Values of substitution energy, gap between filled and empty levels and change in volume per atom in point defects in crystals that contain oxygen

The table below lists the substitution energy, gap between filled and empty levels and change in volume per atom of 10 point defects in crystals that contain oxygen, all calculated with PBEsol in the unnamed plane-wave code.

| crystal | crystal structure | defect | substitution energy (eV) | gap between filled and empty levels (eV) | change in volume (%) |
|---|---|---|---|---|---|
| Ba2SnO4 | I4/mmm | Si-doped, cell of 35 atoms | −2.317 | 2.645 | −3.40 |
| BiVO4 | I4_1/amd | Ti-doped, cell of 36 atoms | 0.748 | 0.000 | −0.45 |
| Ta2O5 | Cmmm | Zr-doped, cell of 28 atoms | 0.825 | 0.000 | 1.40 |
| La2SeO2 | P-3m1 | Hf-doped, cell of 30 atoms | 2.048 | 0.000 | −2.25 |
| Zr3HfO8 | I-42m | Nb-doped, cell of 24 atoms | 3.363 | 0.042 | −0.28 |
| InGaZnO4 | R3m | Na-doped, cell of 49 atoms | 3.893 | 0.000 | 0.17 |
| BaO2 | I4/mmm | Si-doped, cell of 24 atoms | 4.159 | 0.354 | 7.15 |
| Y2O3 | C2/m | Ta-doped, cell of 45 atoms | 4.960 | 0.059 | −0.99 |
| MgWO4 | P2/c | Cu-doped, cell of 24 atoms | 5.400 | 0.000 | −0.58 |
| LiTaO3 | R3c | Au-doped, cell of 70 atoms | 11.387 | 1.878 | −0.32 |

If you sort the crystals by substitution energy, the gap between filled and empty levels jumps around without any clear trend.